The table covers 15 films with (0001) faces that contain cobalt. Its columns give the density of states near the Fermi level, net spin moment per atom and work function, computed with PBE in GPAW 26.7.0.

| crystal | crystal structure | film | DOS within 0.2 eV of the Fermi level (states/eV per atom) | net moment per atom (μB) | work function (eV) |
|---|---|---|---|---|---|
| Co(0001) | – | 14 Å, Co at the surface | 0.888 | 1.68 | 4.98 |
| FeCoPd(0001) | – | 12 Å, Pd at the surface | 0.838 | 1.54 | 4.93 |
| FeCoPt(0001) | – | 12 Å, Pt at the surface | 0.765 | 1.52 | 5.21 |
| Co3Ir(0001) | P6_3/mmc | 6.2 Å | 1.257 | 1.35 | 5.09 |
| Co2Rh(0001) | – | 12 Å, Rh at the surface | 1.108 | 1.28 | 5.17 |
| Co5Ir2(0001) | – | 14 Å, Ir at the surface | 1.019 | 1.27 | 5.39 |
| Co2Ag(0001) | – | 7 Å, Co at the surface | 1.942 | 1.24 | 4.83 |
| Co2Ir(0001) | – | 12 Å, Ir at the surface | 1.001 | 1.20 | 5.39 |
| Co3Ir2(0001) | – | 10 Å, Ir at the surface | 1.091 | 1.14 | 5.39 |
| Co2Ru(0001) | CdI2 type | 18.7 Å | 1.518 | 1.04 | 4.95 |
| Co3Cu2(0001) | – | 10 Å, Cu at the surface | 0.838 | 0.99 | 4.94 |
| Al2Co3(0001) | – | 10 Å, Al at the surface | 0.882 | 0.86 | 4.00 |
| CoCu2(0001) | – | 13 Å, Cu at the surface | 0.852 | 0.53 | 4.86 |
| Co3W(0001) | P6_3/mmc | 4.1 Å | 1.185 | 0.47 | 4.95 |
| CoNiRe6(0001) | – | 9 Å, Co at the surface | 0.972 | 0.08 | 5.29 |

These crystals show no clear relation between net spin moment per atom and work function.